Crystals of space group Fm-3m: calculated density and elastic constant C12

The table below lists the density and elastic constant C12 of 9 crystals of space group Fm-3m, which I calculated with PBEsol in VASP.

```
crystal	density (g/cm³)	C12 (GPa)
Cs2WCl6	4.2	9.15
Na3Bi	4.2	18.60
Na2MnF6	3.2	21.08
Cs2ScAgF6	5.0	40.57
Ba2NaBrO6	5.8	53.99
K2TaNbO6	5.9	78.11
NaCeTi2O6	5.2	108.79
TaAlPb2O6	9.9	133.85
FeNi6Pt	11.2	187.53
```

The density ranges from 3.2 g/cm³ for Na2MnF6 to 11.2 g/cm³ for FeNi6Pt. Elastic constant C12 and density broadly move together. Most crystals with a higher elastic constant C12 also have a higher density. Not every crystal fits. Compared with Cs2WCl6, Na2MnF6 has a higher elastic constant C12 (21.08 GPa versus 9.15 GPa) but a lower density (3.2 g/cm³ versus 4.2 g/cm³).